Band gap, Debye temperature and density of crystals that contain lithium, calculated values

The following table gives band gap, Debye temperature and density for 12 crystals that contain lithium. The values were obtained from PBEsol calculations performed with VASP. The mean atomic mass is not a calculated result but follows directly from the chemical formula.

```
crystal              band gap (eV)  elastic Debye temperature (K)  mean atomic mass (u)  density (g/cm³)
LiAgH2 (R-3m)                  0.5                          310.7                    29             4.79
LiPd7 (Fm-3m)                  0.0                          320.4                    94            10.98
LiGa3 (Cu3Au type)             0.0                          269.0                    54             5.64
Li3HF2 (C2/c)                  6.1                          796.5                    10             2.06
Li4Cl3F (Pm-3m)                5.7                          467.6                    19             2.19
Li2TlPb (Heusler)              0.0                          153.6                   106             8.46
Na7LiS4 (P-43m)                2.5                          357.5                    25             1.86
Na2LiSb (P6_3mc)               0.7                          184.4                    44             2.80
Li2HCl (P4/mmm)                3.7                          574.3                    13             1.57
Na3Li3Br2Cl4 (C2/m)            4.8                          300.0                    33             2.64
Li4I3Cl (Pm-3m)                4.1                          231.4                    55             3.88
LiTa2AgO6 (R32)                1.9                          436.0                    57             8.35
```

Among the crystals listed, Li3HF2 has the highest Debye temperature (796.5 K) and Li2TlPb the lowest (153.6 K). Crystals with a higher Debye temperature tend to have a lower mean atomic mass.

LiPd7 and Na2LiSb run against this tendency. The Debye temperature of LiPd7 is higher (320.4 K against 184.4 K), yet its mean atomic mass is higher (94 u against 44 u). Of the crystals listed, 3 contain hydrogen. Their mean Debye temperature is 560.5 K, while that of the others is 302.2 K.